## Results for crystals of two elements, Young's modulus, Debye temperature and mean nearest-neighbour distance

This log entry collects the Young's modulus, Debye temperature and mean nearest-neighbour distance of 12 crystals of two elements, calculated at the revTPSS level in VASP. The mean atomic mass follows from the formula alone and is not an output of the runs.

```
crystal	Young's modulus (GPa)	mean atomic mass (u)	elastic Debye temperature (K)	mean nearest-neighbour distance (Å)
ScBi (rock salt)	85.49	127.0	227.34	2.9865
CuI (zinc blende)	37.86	95.2	172.29	2.5947
InAs (rock salt)	72.28	94.9	233.06	2.8316
Sn3As4 (P-43m)	57.37	93.7	219.60	2.6553
ScSb (rock salt)	97.45	83.4	300.03	2.9202
InN (rock salt)	261.52	64.4	499.13	2.3385
ZrN (rock salt)	386.91	52.6	665.41	2.2913
RbF (rock salt)	35.07	52.2	221.88	2.8451
Si3Sn (P-4m2)	114.48	50.7	412.56	2.4373
CuCl (zinc blende)	15.43	49.5	141.17	2.3209
AlNi (CsCl type)	210.53	42.8	534.62	2.4770
ScN (rock salt)	392.33	29.5	906.56	2.2575
```

ScN has the highest Young's modulus of the set, 392.33 GPa, while the lowest Young's modulus is that of CuCl, 15.43 GPa. On the whole, Young's modulus and Debye temperature rise together. Where the Young's modulus is higher, the Debye temperature is mostly higher too.

Compared with InAs, ScBi has a higher Young's modulus, 85.49 GPa against 72.28 GPa, and nevertheless a lower Debye temperature, 227.34 K against 233.06 K. Those that contain nitrogen, 3 in number, average a Young's modulus of 346.92 GPa. For the other crystals the mean is 80.66 GPa.